# Computed mean nearest-neighbour distance, bulk modulus and longitudinal speed of sound of selected crystals of space group Pmm2

This table holds calculated mean nearest-neighbour distance, bulk modulus and longitudinal speed of sound for 14 crystals of space group Pmm2. The calculations were done in VASP at the PBEsol level.

```
crystal     mean nearest-neighbour distance (Å)  bulk modulus (GPa)  longitudinal speed of sound (km/s)
ScTaAlGa                                  2.801               118.7                                 5.1
Ga4SbAs2P                                 2.428                67.5                                 4.9
Cu3Ir                                     2.548               210.7                                 4.7
Al6Sb3AsP2                                2.481                64.9                                 5.5
Ta2NbVC4                                  2.166               327.0                                 7.6
HgSnTeSe                                  2.838                39.0                                 2.8
PtIrW2                                    2.730               349.1                                 5.4
InAgTeSe                                  2.648                48.9                                 3.4
PdIrSi2                                   2.444               214.7                                 5.5
AlGaTeS2                                  2.341                27.9                                 3.8
CrMoN2                                    2.076               374.1                                 8.8
CoNiPd2                                   2.502               210.9                                 5.4
Si3SnC4                                   1.917               195.9                                 9.4
HfTi2TaN4                                 2.148               303.4                                 7.0
```

In most cases, the crystals with a higher bulk modulus are also those with a higher longitudinal speed of sound. One exception is PtIrW2. Its bulk modulus is higher than that of Si3SnC4 (349.1 GPa against 195.9 GPa), and still its longitudinal speed of sound, at 5.4 km/s, is lower than that of Si3SnC4, at 9.4 km/s. No crystal in the table exceeds the bulk modulus of CrMoN2, which is 374.1 GPa, and none falls below that of AlGaTeS2, which is 27.9 GPa. The 3 crystals that contain tellurium have a mean bulk modulus of 38.6 GPa. For the others, the mean is 221.5 GPa.